### Survey of Fermi velocity and density of states near the Fermi level in crystals with the bcc structure

Listed below are 10 crystals with the bcc structure with their Fermi velocity and density of states near the Fermi level. All values were computed with PW91 using FLEUR. Prior to the calculations, each structure was relaxed using PBEsol.

```
crystal  mean Fermi velocity (×10⁵ m/s)  DOS within 0.2 eV of the Fermi level (states/eV per atom)
Mo                                  8.0                                                        0.6
Ni                                  2.8                                                        1.6
Cr                                  5.5                                                        0.7
Pd                                  4.9                                                        1.2
Ta                                  6.1                                                        1.3
Nb                                  5.7                                                        1.5
Fe                                  4.2                                                        0.9
W                                   8.2                                                        0.5
Co                                  3.3                                                        1.4
Li                                  8.4                                                        0.5
```

A higher Fermi velocity generally goes with a lower density of states near the Fermi level. Nb and Fe depart from this. Nb has the higher Fermi velocity (5.7 ×10⁵ m/s against 4.2 ×10⁵ m/s), yet its density of states near the Fermi level is higher (1.5 states/eV per atom against 0.9 states/eV per atom). A further exception is Ta, which has a higher Fermi velocity than Cr (6.1 ×10⁵ m/s against 5.5 ×10⁵ m/s), yet its density of states near the Fermi level is higher: 1.3 states/eV per atom against 0.7 states/eV per atom.